### Results for films with (100) faces: electron affinity and surface energy

The table lists the electron affinity and surface energy of 9 films with (100) faces, calculated with PBE in ABINIT.

```
crystal         crystal structure    film  electron affinity (eV)  surface energy (J/m²)
SiGeO4(100)                  Cmmm   6.1 Å                     5.1                  0.755
HfTiO4(100)                  P2_1   9.9 Å                     4.9                  1.228
RuTeSe(100)                Pmn2_1   9.8 Å                     4.9                  1.050
MgZnF4(100)               P-42_1m   9.5 Å                     4.4                  0.516
Pb5Te2Se3(100)               C2/m   6.5 Å                     4.2                  0.364
SiO2(100)                  rutile   6.4 Å                     4.2                  0.977
In3SbP2(100)                 Imm2   8.7 Å                     3.9                  0.443
BaHCl(100)                 P4/nmm   8.8 Å                     1.3                  0.391
CsClO3(100)                Pmn2_1  16.4 Å                     1.1                  0.121
```

SiGeO4(100) has the largest electron affinity in the table, at 5.1 eV, and CsClO3(100) the smallest, at 1.1 eV. The table shows a tendency for the electron affinity to increase along with the surface energy. Counter to this tendency, the electron affinity of HfTiO4(100) (4.9 eV) is smaller than that of SiGeO4(100) (5.1 eV), even though the surface energy of HfTiO4(100) is higher (1.228 J/m² vs 0.755 J/m²).